## Films with (010) faces that contain sulfur: calculated surface energy and minimum direct gap

Listed below are the calculated surface energy and minimum direct gap of 16 films with (010) faces that contain sulfur. All values come from PBEsol calculations carried out in GPAW.

<table>
<tr><th>crystal</th><th>crystal structure</th><th>film</th><th>surface energy (J/m²)</th><th>minimum direct gap (eV)</th></tr>
<tr><td>Zn3HgS4(010)</td><td>Cm</td><td>3.9 Å</td><td>0.32</td><td>2.55</td></tr>
<tr><td>Li2LuBiS4(010)</td><td>C2/m</td><td>7.7 Å</td><td>0.66</td><td>2.35</td></tr>
<tr><td>AlAgSeS(010)</td><td>Cc</td><td>8.2 Å</td><td>0.44</td><td>1.91</td></tr>
<tr><td>ZnCd3Se3S(010)</td><td>Cm</td><td>8.3 Å</td><td>0.28</td><td>1.71</td></tr>
<tr><td>ZnSiS3(010)</td><td>Cc</td><td>5.6 Å</td><td>0.51</td><td>1.69</td></tr>
<tr><td>Ga2S3(010)</td><td>Cc</td><td>12.8 Å</td><td>0.52</td><td>1.68</td></tr>
<tr><td>Ag2SO4(010)</td><td>Fddd</td><td>5.7 Å</td><td>0.23</td><td>1.51</td></tr>
<tr><td>Ga2SeS2(010)</td><td>Cc</td><td>13.1 Å</td><td>0.43</td><td>1.48</td></tr>
<tr><td>Rb2S(010)</td><td>Pnma</td><td>5.0 Å</td><td>0.16</td><td>1.33</td></tr>
<tr><td>Ag2S(010)</td><td>Cmcm</td><td>10.4 Å</td><td>0.24</td><td>1.12</td></tr>
<tr><td>Bi2Sb2Te3S3(010)</td><td>Cm</td><td>8.3 Å</td><td>0.30</td><td>1.07</td></tr>
<tr><td>Ge3Sn2Te3S2(010)</td><td>Cm</td><td>4.1 Å</td><td>0.25</td><td>1.01</td></tr>
<tr><td>CuBiS2(010)</td><td>Pnma</td><td>5.8 Å</td><td>0.46</td><td>0.92</td></tr>
<tr><td>AlGa2InS6(010)</td><td>Cm</td><td>7.4 Å</td><td>0.52</td><td>0.71</td></tr>
<tr><td>Cu2GeS3(010)</td><td>Cc</td><td>11.1 Å</td><td>0.50</td><td>0.46</td></tr>
<tr><td>HfTiS4(010)</td><td>Cmmm</td><td>8.4 Å</td><td>0.26</td><td>0.34</td></tr>
</table>

The highest surface energy in the table belongs to Li2LuBiS4(010), at 0.66 J/m², and the lowest to Rb2S(010), at 0.16 J/m². In this set of crystals, the minimum direct gap does not follow the surface energy in any recognizable way. Among the crystals listed, 3 contain gallium. Their mean surface energy is 0.49 J/m², compared with 0.35 J/m² for the rest.